### Volumes per atom across crystals that contain arsenic

Listed are 13 crystals that contain arsenic with their volumes per atom, as calculated with PBE in Quantum ESPRESSO. Mean atomic masses are taken from the formulas, not from the calculations.

```
crystal       structure  mean atomic mass (u)  volume per atom (Å³)
BaSrAs           I4/mmm                 99.96                  35.4
Al2In3Sb3As2        R3m                 91.35                  31.0
Ga8Sb7As          F-43m                 92.81                  29.2
In2AsP              R3m                 83.88                  28.0
RbCdHg3As3         Pmm2                128.05                  27.5
Ga2In3As5         I-4m2                 85.85                  27.2
Al2BSbAs2            Cm                 56.06                  21.9
Ga8As3P5             Pm                 58.59                  21.9
GaBAs2              R3m                 57.59                  18.7
TiAs           P6_3/mmc                 61.39                  17.5
CoAs2            P2_1/c                 69.59                  15.8
Be3AsP             Pmm2                 26.59                  14.0
ScAsO4         I4_1/amd                 30.65                  12.0
```

The volume per atom and the mean atomic mass largely follow each other: a larger volume per atom usually comes with a higher mean atomic mass. Against this tendency, Al2BSbAs2 has a larger volume per atom than CoAs2 (21.9 Å³ against 15.8 Å³) and still a lower mean atomic mass (56.06 u against 69.59 u). The 3 crystals that contain indium have a mean volume per atom of 28.7 Å³, the others one of 21.4 Å³. With almost equal volume per atom, 28.0 Å³ for In2AsP and 27.5 Å³ for RbCdHg3As3, the two differ clearly in mean atomic mass: 83.88 u against 128.05 u.